### Lithium-doped crystals and their calculated maximum gap near the Fermi level and substitution energy

Calculations with r2SCAN+D3(BJ) in the unnamed plane-wave code yielded the maximum gap near the Fermi level and substitution energy of 10 lithium-doped crystals, which are listed below.

```
crystal      crystal structure                                                                defect  max. gap near the Fermi level (eV)  substitution energy (eV)
BeCdSn2As4               I-42m                                            Li-doped, cell of 40 atoms                                0.32                      0.37
Zn3N2                     Ia-3                                            Li-doped, cell of 40 atoms                                0.33                     −0.45
SiC                zinc blende                                            Li-doped, cell of 54 atoms                                0.40                      5.52
Mg3BiSb                   P3m1  Li-doped, −0.8% biaxial strain in the (0001) plane, cell of 30 atoms                                0.52                     −0.06
Sb2Te3                    R-3m                                            Li-doped, cell of 35 atoms                                0.53                     −1.04
CuInS2                   I-42d                                            Li-doped, cell of 32 atoms                                0.56                     −2.01
GaSe                     P-6m2                                            Li-doped, cell of 32 atoms                                0.62                      0.70
Zn4BeTe2Se3               Imm2                                            Li-doped, cell of 30 atoms                                1.75                     −0.28
Na2O              antifluorite                                            Li-doped, cell of 48 atoms                                2.77                     −0.42
AlN                   wurtzite                                            Li-doped, cell of 72 atoms                                4.22                      6.23
```

Of all entries, Li-doped AlN shows the highest substitution energy, 6.23 eV, and Li-doped CuInS2 the lowest, −2.01 eV. The substitution energy and the maximum gap near the Fermi level appear to be unrelated in this table. The defects considered are in the neutral charge state. Their energies are given for atoms exchanged with the pure elements.